Each of the 9 crystals of space group Pm in this table has its density, mean nearest-neighbour distance and net spin moment per atom given, calculated with PBEsol in the unnamed plane-wave code.

```
crystal,density (g/cm³),mean nearest-neighbour distance (Å),net moment per atom (μB)
Ti3Nb2Cr3N8,6.682,2.07,0.38
CoNiCu4Ag2,9.692,2.51,0.25
MnFeCoNi6Pd3,9.827,2.48,1.11
Zr3Nb2Cr3N8,7.389,2.11,0.40
Co10NiPt5,13.980,2.47,1.28
Hf3Nb2Cr3N8,10.146,2.11,0.42
Zr2TaVC2N2,8.662,2.19,0.06
Fe7Ni3Rh4,9.853,2.50,1.45
Nb2VWO8,6.876,1.97,0.14
```

The net spin moment per atom ranges from 0.06 μB for Zr2TaVC2N2 up to 1.45 μB for Fe7Ni3Rh4. Crystals with a larger net spin moment per atom mostly have a higher density too.

Ti3Nb2Cr3N8 and Zr2TaVC2N2 go against this. Ti3Nb2Cr3N8 has the larger net spin moment per atom, 0.38 μB to 0.06 μB, while its density of 6.682 g/cm³ is lower than the 8.662 g/cm³ of Zr2TaVC2N2. If we group by whether the crystals contain nickel, the 4 that do average 1.02 μB in net spin moment per atom, and the others 0.28 μB. Down one group of the periodic table: Ti3Nb2Cr3N8 0.38 μB, Zr3Nb2Cr3N8 0.40 μB, Hf3Nb2Cr3N8 0.42 μB. The net spin moment per atom goes up at each step.